# Ionisation energy and minimum direct gap of films with (10-10) faces that contain oxygen

11 films with (10-10) faces that contain oxygen, ionisation energy and minimum direct gap. All values calculated with PBEsol in the unnamed code.

```
crystal,crystal structure,film,ionisation energy (eV),minimum direct gap (eV)
SiO2(10-10),P3_121,5.7 Å,8.6,3.45
Si5Se2O8(10-10),–,"7 Å, Se at the surface",6.1,1.41
Mg3ZnO4(10-10),–,"12 Å, Zn at the surface",5.8,2.59
ZnO(10-10),wurtzite,8.4 Å,5.8,1.00
MgZnO2(10-10),R-3m,3.5 Å,5.5,1.51
AlAgO2(10-10),P6_3/mmc,10.0 Å,5.3,2.00
MgO(10-10),P6_3/mmc,18.1 Å,5.3,3.11
AlInCu2O4(10-10),P-3m1,5.3 Å,5.0,1.18
MgCdO2(10-10),R-3m,3.6 Å,5.0,0.52
AlCuO2(10-10),P6_3/mmc,4.9 Å,4.9,2.34
K2Ge2Pb2O7(10-10),P-3,15.0 Å,4.8,2.53
```

The ionisation energy of SiO2(10-10), 8.6 eV, is the highest in the table. That of K2Ge2Pb2O7(10-10), 4.8 eV, is the lowest. For these crystals, minimum direct gap and ionisation energy are not related in any evident way.